Crystals that contain cadmium: calculated elastic constant C11, transverse speed of sound, longitudinal speed of sound and minimum direct gap

Listed are 6 crystals that contain cadmium with their elastic constant C11, transverse speed of sound, longitudinal speed of sound and minimum direct gap, as calculated by PBEsol+D3(BJ) in VASP.

| crystal | structure | C11 (GPa) | transverse speed of sound (km/s) | longitudinal speed of sound (km/s) | minimum direct gap (eV) |
|---|---|---|---|---|---|
| MgCdHgSe3 | P3m1 | 79.4 | 1.5 | 3.5 | 0.3 |
| MgCdHgTe3 | P3m1 | 66.5 | 1.4 | 3.2 | 0.4 |
| ZnCd3Se4 | P-43m | 72.5 | 1.7 | 3.8 | 0.7 |
| CdSe | wurtzite | 75.8 | 1.5 | 3.6 | 0.6 |
| ZnCd3Te4 | P-43m | 61.2 | 1.6 | 3.4 | 0.9 |
| ZnCd3S4 | P-43m | 85.6 | 2.0 | 4.5 | 1.3 |

On the whole, the longitudinal speed of sound is higher where the elastic constant C11 is higher, although the tendency is not strict. The tendency does not hold for MgCdHgSe3 compared with ZnCd3Se4. With elastic constant C11 values of 79.4 GPa and 72.5 GPa, their longitudinal speeds of sound are 3.5 km/s and 3.8 km/s, so the longitudinal speed of sound of MgCdHgSe3 is lower.